Using tblite with GFN1-xTB, the minimum direct gap and mean nearest-neighbour distance were computed for 8 crystals of space group R3m. The table below summarises the results.

```
crystal	minimum direct gap (eV)	mean nearest-neighbour distance (Å)
SiGe	0.3	2.4659
Si5Ge3	1.2	2.4430
GeC	3.0	2.0034
HfSi2N4	1.4	1.8963
SiC3	3.2	1.6542
SiC4	2.2	1.6318
AlB3N4	1.3	1.5914
ScB4N5	0.5	1.5903
```

The values did not reveal any clear connection between the mean nearest-neighbour distance and the minimum direct gap. For the 3 crystals in the table that contain carbon, the minimum direct gap averaged 2.8 eV. The remaining crystals averaged 0.9 eV. Of the crystals in the table, SiC3 had the largest minimum direct gap, at 3.2 eV, and SiGe the smallest, at 0.3 eV.